Debye temperature, lattice parameter b, density and lattice parameter c of crystals of space group Amm2 that contain phosphorus

Given below are Debye temperature, lattice parameter b, density and lattice parameter c of 7 crystals of space group Amm2 that contain phosphorus, as calculated with r2SCAN using the unnamed plane-wave code.

```
crystal,elastic Debye temperature (K),b (Å),density (g/cm³),c (Å)
In4SbAsP2,253.16,8.6585,5.194,12.2652
In4As3P,260.37,8.5680,5.343,12.1062
GaIn3As2P2,294.85,8.3250,5.068,11.8125
GaIn3P4,329.70,8.1969,4.588,11.6069
Ga4SbAsP2,361.76,8.0269,4.875,11.3693
Al4As3P,435.95,7.9585,3.389,11.2487
Al4AsP3,513.71,7.8176,2.711,11.0502
```

Ranking by lattice parameter b reproduces the ranking by Debye temperature in reverse, with no exception. Of all entries, Al4AsP3 has the highest Debye temperature (513.71 K) and In4SbAsP2 the lowest (253.16 K).

Whether each of these crystals can be made is not shown by such calculations, and some are known only on paper.